Crystals of space group R-3: band gaps

The table lists the band gaps of 11 crystals of space group R-3, as calculated with LDA in CP2K 2026.2. The crystal structures were relaxed with r2SCAN before these calculations. Unlike the other values, the mean atomic mass is obtained from the formula alone.

| crystal | mean atomic mass (u) | band gap (eV) |
|---|---|---|
| LaSn2BiO6 | 68 | 1.00 |
| La2CdNiO6 | 54 | 1.13 |
| La2ZnNiO6 | 50 | 0.91 |
| InTlB2O6 | 44 | 1.51 |
| ScInO3 | 42 | 3.11 |
| NaSbO3 | 39 | 2.76 |
| ZnGeO3 | 37 | 2.36 |
| MnGeO3 | 35 | 1.13 |
| RbSn2P3O12 | 34 | 3.51 |
| MgTiO3 | 24 | 3.54 |
| Al6MoO12 | 24 | 2.41 |

- MgTiO3 has the largest band gap of the table, 3.54 eV, and La2ZnNiO6 the smallest, 0.91 eV.
- Crystals with a higher mean atomic mass tend to have a smaller band gap.
- ScInO3 does not follow this tendency. Compared with MnGeO3, it has the higher mean atomic mass (42 u against 35 u), but the larger band gap (3.11 eV against 1.13 eV).
- Averaged over the 3 crystals that contain lanthanum, the band gap is 1.01 eV. Over the other crystals it is 2.54 eV.

The band gaps from LDA are, as a rule, smaller than measured band gaps.